Calculated formation energy and volume per atom of crystals of space group Pbam that contain nickel

In a series of VASP 6.6.1 calculations with PBE, the formation energy and volume per atom were determined for 13 crystals of space group Pbam that contain nickel, and the table summarizes the outcome. No calculation was needed for the mean atomic mass, which is obtained directly from the chemical formula.

| crystal | formation energy (eV/atom) | mean atomic mass (u) | volume per atom (Å³) |
|---|---|---|---|
| Y2NiB10 | -0.51 | 26.5 | 9.80 |
| Tb2NiB10 | -0.52 | 37.3 | 9.83 |
| Co2Ni2RhC2 | 0.25 | 51.7 | 10.27 |
| Pr2NiB10 | -0.52 | 34.5 | 10.30 |
| Al2Ni2Rh3P | -0.69 | 63.9 | 12.86 |
| Sc4Ni7Si2 | -0.61 | 49.8 | 14.04 |
| Lu5Cd4Ni2 | -0.40 | 131.1 | 21.92 |
| Ho2Lu3In4Ni2 | -0.53 | 130.1 | 22.66 |
| Tm5In4Ni2 | -0.53 | 129.2 | 22.71 |
| La2InNi2 | -0.46 | 102.0 | 23.01 |
| Tb5In4Ni2 | -0.53 | 124.7 | 23.73 |
| La2CoNiBi | -0.44 | 120.9 | 23.83 |
| Ca3Ni4Bi8 | -0.30 | 135.1 | 24.83 |

Within the table, Co2Ni2RhC2 has the highest formation energy, at 0.25 eV/atom, while Al2Ni2Rh3P has the lowest, at -0.69 eV/atom. In the present set, the mean atomic mass varies without any clear dependence on the formation energy. As a rule, PBE yields slightly larger volumes than measurement, which leads to slightly low densities.